Band gap, ionisation energy and electron affinity of films that contain oxygen

This table covers 13 films that contain oxygen. It shows the band gap, ionisation energy and electron affinity of each. The values were computed with HSE06@PBE, using GPAW 26.7.0. A separate relaxation with LDA gave the crystal structures.

<table>
<tr><th>crystal</th><th>crystal structure</th><th>film</th><th>band gap (eV)</th><th>ionisation energy (eV)</th><th>electron affinity (eV)</th></tr>
<tr><td>HfSiO4(010)</td><td>Cmmm</td><td>12.9 Å</td><td>3.56</td><td>8.5</td><td>4.960</td></tr>
<tr><td>Ag2O(111)</td><td>–</td><td>8 Å, O at the surface</td><td>1.52</td><td>6.0</td><td>4.453</td></tr>
<tr><td>NbBO4(110)</td><td>I4_1/amd</td><td>6.5 Å</td><td>4.84</td><td>9.0</td><td>4.201</td></tr>
<tr><td>Ga2O3(100)</td><td>C2/m</td><td>5.9 Å</td><td>4.15</td><td>8.3</td><td>4.174</td></tr>
<tr><td>SiO2(001)</td><td>P4_12_12</td><td>10.3 Å</td><td>5.71</td><td>9.3</td><td>3.580</td></tr>
<tr><td>NaNbO3(11-20)</td><td>R3c</td><td>10.8 Å</td><td>4.55</td><td>7.7</td><td>3.170</td></tr>
<tr><td>MgSiO3(11-20)</td><td>R-3</td><td>9.4 Å</td><td>5.59</td><td>8.1</td><td>2.463</td></tr>
<tr><td>Al3InO6(0001)</td><td>–</td><td>9 Å, In at the surface</td><td>3.52</td><td>5.6</td><td>2.111</td></tr>
<tr><td>Na4Br2O(001)</td><td>I4/mmm</td><td>14.5 Å</td><td>3.77</td><td>5.4</td><td>1.656</td></tr>
<tr><td>Na2SO4(010)</td><td>Fddd</td><td>11.9 Å</td><td>6.37</td><td>7.9</td><td>1.488</td></tr>
<tr><td>HfO2(100)</td><td>P4_2/nmc</td><td>7.1 Å</td><td>5.49</td><td>6.9</td><td>1.391</td></tr>
<tr><td>CsKO(110)</td><td>half-Heusler</td><td>7.0 Å</td><td>2.19</td><td>3.4</td><td>1.205</td></tr>
<tr><td>LaYO3(010)</td><td>P2_1/m</td><td>7.5 Å</td><td>4.27</td><td>5.4</td><td>1.084</td></tr>
</table>

The electron affinity ranges from 1.084 eV to 4.960 eV. The low end is LaYO3(010). The high end is HfSiO4(010). The electron affinity mostly grows with the ionisation energy. A few crystals may break this pattern. MgSiO3(11-20) and Ag2O(111) go against this tendency. MgSiO3(11-20) has the higher ionisation energy, 8.1 eV against 6.0 eV. Yet its electron affinity is smaller, 2.463 eV against 4.453 eV.